Aluminium-doped crystals: calculated density of states near the Fermi level and distance to the site's neighbours

This table gives the density of states near the Fermi level and distance to the site's neighbours for 8 aluminium-doped crystals. The values come from calculations with GFN1-xTB, done in tblite 0.8.0.

```
crystal    crystal structure                      defect  DOS within 0.4 eV of the Fermi level (states/eV per atom)  mean distance to neighbours (Å)
SiGe4C5                   Cm  Al-doped, cell of 30 atoms                                                       0.10                           2.0532
Si3Ge4Sn                P3m1  Al-doped, cell of 32 atoms                                                       0.13                           2.4781
Si4Ge5Sn                 R3m  Al-doped, cell of 30 atoms                                                       0.16                           2.5216
SiGe5C2                P-42m  Al-doped, cell of 32 atoms                                                       0.18                           2.4130
SiGe4C                  P3m1  Al-doped, cell of 24 atoms                                                       0.20                           2.4415
Si4Ge3C                P-43m  Al-doped, cell of 32 atoms                                                       0.26                           2.2636
Si5Ge5SnC                 Pm  Al-doped, cell of 24 atoms                                                       0.30                           2.6014
Ti2CuS4               spinel  Al-doped, cell of 28 atoms                                                       1.19                           2.2380
```

For these crystals, the distance to the site's neighbours and the density of states near the Fermi level appear unrelated. Of all crystals in the table, Al-doped Ti2CuS4 has the highest density of states near the Fermi level, at 1.19 states/eV per atom. The lowest density of states near the Fermi level belongs to Al-doped SiGe4C5, at 0.10 states/eV per atom.